Results for crystals that contain silicon: density of states near the Fermi level and formation energy

Listed below are 7 crystals that contain silicon with their density of states near the Fermi level and formation energy. All values were calculated with rev-vdW-DF2 in CP2K.

```
crystal            DOS within 0.2 eV of the Fermi level (states/eV per atom)  formation energy (eV/atom)
Si2GeC (P3m1)                                                           0.15                      0.3405
Si3GeSn2C4 (R3m)                                                        0.18                      0.2843
NbVW2Si5 (Cm)                                                           0.32                     -0.1850
HfSi3Ge2C2 (P3m1)                                                       0.34                      0.0597
NbPdW2Si5 (Cm)                                                          0.43                     -0.1739
HfSiSnC (R3m)                                                           0.55                      0.2700
ZrHfPdSi (Pm)                                                           0.72                     -0.7089
```

- Of all crystals listed, ZrHfPdSi has the highest density of states near the Fermi level, at 0.72 states/eV per atom, and Si2GeC the lowest, at 0.15 states/eV per atom.
- The density of states near the Fermi level and the formation energy broadly run in opposite directions: the crystals with a higher density of states near the Fermi level mostly have a lower formation energy.
- An exception is seen with HfSiSnC and NbVW2Si5: HfSiSnC has the higher density of states near the Fermi level (0.55 states/eV per atom against 0.32 states/eV per atom), yet its formation energy (0.2700 eV/atom) is higher than that of NbVW2Si5 (-0.1850 eV/atom).
- Averaged over the 3 crystals that contain germanium, the density of states near the Fermi level comes to 0.22 states/eV per atom. The other crystals give a mean of 0.51 states/eV per atom.

Calculations of this kind do not show whether all of these crystals can be made, and some of them exist only on paper.